## Computed reflectance at 589 nm, extinction coefficient at 193 nm and onset of strong absorption of selected crystals of three elements

This table gives reflectance at 589 nm, extinction coefficient at 193 nm and onset of strong absorption for 6 crystals of three elements. None of these values are measured. They come from MVS calculations carried out in VASP. All structures used here were first relaxed with r2SCAN+rVV10. The mean atomic mass in the table is not a result of the calculations. It follows directly from the formula.

| crystal | structure | reflectance at 589 nm (%) | extinction coefficient at 193 nm | onset of absorption above 10 per μm (eV) | mean atomic mass (u) |
|---|---|---|---|---|---|
| GePb5O8 | P-1 | 19 | 1.2 | 3.11 | 88 |
| PdGeS3 | C2/m | 30 | 1.4 | 2.08 | 55 |
| SnPb5O8 | P-1 | 17 | 1.3 | 3.31 | 92 |
| PdGeO3 | C2/m | 16 | 1.2 | 4.18 | 45 |
| GeSnO3 | R-3 | 13 | 0.7 | 3.61 | 48 |
| PdGeTe3 | C2/m | 45 | 1.9 | 1.54 | 112 |

Of all the crystals listed, PdGeTe3 has the highest extinction coefficient at 193 nm, at 1.9. The lowest value belongs to GeSnO3, at 0.7. The reflectance at 589 nm and the extinction coefficient at 193 nm tend to go together in this table: a higher reflectance at 589 nm usually comes with a higher extinction coefficient at 193 nm.

Compare GePb5O8 with SnPb5O8. Although GePb5O8 has the higher reflectance at 589 nm (19 % versus 17 %), its extinction coefficient at 193 nm of 1.2 is lower than the 1.3 of SnPb5O8. Averaged over the 3 crystals that contain palladium, the extinction coefficient at 193 nm is 1.5. For the remaining crystals the mean is 1.1.